Calculated formation energy, elastic constant C44 and Young's modulus across crystals that contain gallium

Here we have 7 crystals that contain gallium. Their formation energy, elastic constant C44 and Young's modulus were computed with r2SCAN, using VASP.

```
crystal            formation energy (eV/atom)  C44 (GPa)  Young's modulus (GPa)
Y3GaP4 (Pm-3m)                          -1.28       34.1                    120
Ga5InAs6 (P3m1)                         -0.43       38.0                    106
GaIn2As2P (I-4m2)                       -0.39       46.2                     91
Ga2In5As7 (R3m)                         -0.38       26.7                     78
Ga2CuAgO4 (P-6m2)                       -1.49       21.3                    155
YGa3 (Cu3Au type)                       -0.55       40.5                    105
AlGa2Sb3 (P3m1)                         -0.24       29.6                     83
```

For most of these crystals, a higher Young's modulus goes along with a lower formation energy. The tendency does not hold for Ga5InAs6 compared with YGa3. Although the Young's modulus of Ga5InAs6 is higher, at 106 GPa against 105 GPa, its formation energy of -0.43 eV/atom is higher than the -0.55 eV/atom of YGa3. Taking the 3 crystals that contain indium on their own gives a mean formation energy of -0.40 eV/atom, against -0.89 eV/atom for the others.